Comparing volume per atom, maximum zone-centre phonon frequency without LO shift, minimum optical phonon frequency and density across crystals of space group P4mm

The table below lists the volume per atom, maximum zone-centre phonon frequency without LO shift, minimum optical phonon frequency and density of 13 crystals of space group P4mm, and every value in it was calculated with SevenNet-l3i5 in SevenNet 0.13.0.

```
crystal      volume per atom (Å³)  max. phonon at Γ, no LO shift (cm⁻¹)  min. optical phonon at Γ (cm⁻¹)  density (g/cm³)
Ba2VPN4                     15.51                                   738                           -510.8             5.52
CrMoO6                      15.39                                  1080                           -235.2             3.29
Sr2Au2SeSF2                 19.83                                   282                            -94.6             7.52
LaCeTa2Te2                  29.62                                   179                             27.7             8.37
LaYCu2Sb4                   24.09                                   145                             36.7             7.25
CaPd2AsP                    18.37                                   329                             62.9             6.49
CdFePtPb                    18.28                                   166                             71.6            12.96
CoNiCu3Pt                   12.27                                   296                             76.8            11.35
Mn3Co3Sn2                   13.51                                   284                             94.4             8.89
Nb2V2SiGe                   15.23                                   392                            102.3             7.06
Mg2MnZnO4                   10.24                                   502                            106.7             4.72
CoNiCu2                     11.31                                   352                            127.2             8.98
Co3Ni3Cu2                   11.07                                   306                            139.5             9.00
```

If we sort the table by volume per atom, LaCeTa2Te2 comes out on top with 29.62 Å³, and Mg2MnZnO4 sits at the bottom with 10.24 Å³. There is a clear inverse trend between the minimum optical phonon frequency and the volume per atom. On the whole, the crystals with a higher minimum optical phonon frequency show a smaller volume per atom. Not every pair follows the trend, however. LaYCu2Sb4 has a higher minimum optical phonon frequency than Ba2VPN4, with 36.7 cm⁻¹ compared with -510.8 cm⁻¹, but its volume per atom of 24.09 Å³ is larger than the 15.51 Å³ of Ba2VPN4. The tendency also fails for CaPd2AsP compared with CrMoO6. Here CaPd2AsP is the crystal with the higher minimum optical phonon frequency (62.9 cm⁻¹ versus -235.2 cm⁻¹), and still its volume per atom is larger, since it comes to 18.37 Å³, whereas CrMoO6 has 15.39 Å³. Averaged over the 4 crystals that contain cobalt, the volume per atom is 12.04 Å³. For all the other crystals, the average is 18.51 Å³.

Before moving on, check the sign of every phonon frequency in the table. A negative entry is the usual way of writing an imaginary frequency, and such a frequency means the structure is not stable in this form.